**Distance to the site's neighbours, substitution energy and change in volume per atom of titanium-doped crystals that contain nitrogen, calculated**

The table below lists distance to the site's neighbours, substitution energy and change in volume per atom for 11 titanium-doped crystals that contain nitrogen. All values were calculated with r2SCAN in the unnamed plane-wave code.

```json
[
  {"crystal": "Sc3AlN4", "crystal structure": "R-3m", "defect": "Ti-doped, cell of 32 atoms", "mean distance to neighbours (Å)": 2.1438, "substitution energy (eV)": 0.5, "change in volume (%)": -1.4},
  {"crystal": "ZrHf2CN2", "crystal structure": "P3m1", "defect": "Ti-doped, cell of 24 atoms", "mean distance to neighbours (Å)": 2.2720, "substitution energy (eV)": 0.3, "change in volume (%)": -1.2},
  {"crystal": "Ta2Nb3N5", "crystal structure": "P-6m2", "defect": "Ti-doped, cell of 40 atoms", "mean distance to neighbours (Å)": 2.2140, "substitution energy (eV)": -0.5, "change in volume (%)": -0.5},
  {"crystal": "YAlInN3", "crystal structure": "P3m1", "defect": "Ti-doped, cell of 54 atoms", "mean distance to neighbours (Å)": 2.2204, "substitution energy (eV)": -0.8, "change in volume (%)": 0.5},
  {"crystal": "Zr5HfN6", "crystal structure": "P-1", "defect": "Ti-doped, cell of 24 atoms", "mean distance to neighbours (Å)": 2.2469, "substitution energy (eV)": 0.4, "change in volume (%)": -1.5},
  {"crystal": "ScAlN2", "crystal structure": "P-3m1", "defect": "Ti-doped, cell of 48 atoms", "mean distance to neighbours (Å)": 2.1242, "substitution energy (eV)": 0.2, "change in volume (%)": -0.9},
  {"crystal": "WN", "crystal structure": "WC type", "defect": "Ti-doped, cell of 36 atoms", "mean distance to neighbours (Å)": 2.1694, "substitution energy (eV)": -4.5, "change in volume (%)": -0.4},
  {"crystal": "Ta3CN2", "crystal structure": "R32", "defect": "Ti-doped, cell of 24 atoms", "mean distance to neighbours (Å)": 2.2310, "substitution energy (eV)": -0.1, "change in volume (%)": -0.6},
  {"crystal": "YScInN3", "crystal structure": "Imm2", "defect": "Ti-doped, cell of 54 atoms", "mean distance to neighbours (Å)": 2.2325, "substitution energy (eV)": -3.1, "change in volume (%)": -0.9},
  {"crystal": "TaNbN2", "crystal structure": "Cmc2_1", "defect": "Ti-doped, cell of 32 atoms", "mean distance to neighbours (Å)": 2.2264, "substitution energy (eV)": -0.5, "change in volume (%)": -0.6},
  {"crystal": "YSc4InN6", "crystal structure": "Cm", "defect": "Ti-doped, cell of 24 atoms", "mean distance to neighbours (Å)": 2.1972, "substitution energy (eV)": 1.0, "change in volume (%)": -1.6}
]
```

Ti-doped YAlInN3 has the largest change in volume per atom in the table, at 0.5 %. Ti-doped YSc4InN6 has the smallest, at -1.6 %. Crystals with a higher substitution energy mostly have a smaller change in volume per atom. Compare Ti-doped Ta2Nb3N5 and Ti-doped YScInN3. Substitution energy: -0.5 eV and -3.1 eV. Change in volume per atom: -0.5 % and -0.9 %. So Ti-doped Ta2Nb3N5 has the higher substitution energy but the larger change in volume per atom. For crystals that contain scandium (4 of them), the average change in volume per atom is -1.2 %. For the others it is -0.6 %.

The defect energies assume neutral defects. Atoms added or removed come from or go to the pure elements.